Calculated density of states near the Fermi level, surface energy and net spin moment per atom of films with (001) faces

Each row of the table below is one of 10 films with (001) faces. The columns give the density of states near the Fermi level, surface energy and net spin moment per atom, which we calculated with PBEsol in VASP.

\begin{tabular}{lrrrrr}
\hline
crystal & crystal structure & film & DOS within 0.2 eV of the Fermi level (states/eV per atom) & surface energy (J/m²) & net moment per atom (μB) \\
\hline
LiCu2F5(001) & Cmcm & 14.6 Å & 0.320 & 0.31 & 0.250 \\
MnSe(001) & rock salt & 5.2 Å & 0.483 & 0.32 & 2.330 \\
YCrO4(001) & I4\_1/a & 5.6 Å & 0.383 & 0.71 & 0.167 \\
GdP(001) & rock salt & 17.0 Å & 0.100 & 0.83 & 3.496 \\
MgMnGe(001) & P4/nmm & 19.3 Å & 0.565 & 0.91 & 0.639 \\
Cr3Se4(001) & C2/m & 16.8 Å & 0.439 & 1.22 & 1.371 \\
FeNi(001) & C2/m & 17.0 Å & 0.893 & 2.75 & 1.648 \\
Ti2CrN3(001) & Immm & 13.2 Å & 0.392 & 2.79 & 0.353 \\
FeCo2(001) & I4/mmm & 15.9 Å & 1.137 & 3.06 & 1.925 \\
CrB(001) & Cmcm & 8.7 Å & 0.758 & 4.31 & 0.192 \\
\hline
\end{tabular}

The density of states near the Fermi level and the surface energy tended to move together. Crystals whose density of states near the Fermi level was higher mostly had a surface energy that was higher. The trend did not hold for every pair. MgMnGe(001) had the higher density of states near the Fermi level (0.565 states/eV per atom against 0.392 states/eV per atom), yet its surface energy (0.91 J/m²) was lower than that of Ti2CrN3(001) (2.79 J/m²).